## Calculated mean nearest-neighbour distance, density and bulk modulus for crystals that contain silicon

Calculated with PBE+D3 in CP2K, the mean nearest-neighbour distance, density and bulk modulus of 9 crystals that contain silicon are collected in the table below.

```
crystal    structure  mean nearest-neighbour distance (Å)  density (g/cm³)  bulk modulus (GPa)
SiSb2           Pa-3                                2.787             5.96               57.13
SiGe2SnO8       Pmmm                                1.882             5.78              202.99
SiAs2           Pa-3                                2.479             5.26               81.52
SiGeO4          Pmmm                                1.830             5.13              233.40
SiSnC2           R3m                                1.828             5.10              132.52
SiGeSn2        P-4m2                                2.645             4.88               49.81
SiC           P6_3mc                                1.887             3.21              218.56
SiC         wurtzite                                1.885             3.21              218.60
SiP2            Pa-3                                2.245             3.20              113.21
```

In most pairs, the crystal with the larger mean nearest-neighbour distance has the lower bulk modulus. The tendency fails for SiC (wurtzite) and SiSnC2. Although SiC (wurtzite) has the larger mean nearest-neighbour distance, 1.885 Å against 1.828 Å, its bulk modulus of 218.60 GPa is higher than the 132.52 GPa of SiSnC2. At 2.787 Å, the mean nearest-neighbour distance of SiSb2 is the largest in the set, and at 1.828 Å, that of SiSnC2 is the smallest.